Density and volume per atom for a set of crystals that contain tungsten

The table below gives the density and volume per atom of 9 crystals that contain tungsten. All values were calculated with PBE in VASP 6.6.1.

| crystal | density (g/cm³) | volume per atom (Å³) |
|---|---|---|
| W3N4 (Pm-3m) | 13.4 | 10.8 |
| WC (P4/nmm) | 12.5 | 13.0 |
| W2Se (antifluorite) | 14.1 | 17.6 |
| WSe2 (fluorite) | 9.5 | 19.9 |
| CuW (zinc blende) | 10.2 | 20.1 |
| WTe (Fd-3m) | 12.9 | 20.1 |
| WSn (rock salt) | 11.8 | 21.2 |
| WMoSe3 (cubic perovskite) | 7.6 | 22.5 |
| LaW6 (Pm-3m) | 9.2 | 32.1 |

Of the crystals in the table, LaW6 has the largest volume per atom (32.1 Å³) and W3N4 the smallest (10.8 Å³). There is a tendency for the volume per atom to be smaller when the density is higher. Compare WSn with WSe2. The density of WSn is higher (11.8 g/cm³ against 9.5 g/cm³), while its volume per atom is larger (21.2 Å³ against 19.9 Å³), contrary to the tendency. WSn is denser than WSe2 even though it has the larger volume per atom. The reason is that its atoms are heavier on average, 151 u against 114 u, and density is the mean atomic mass divided by the volume per atom.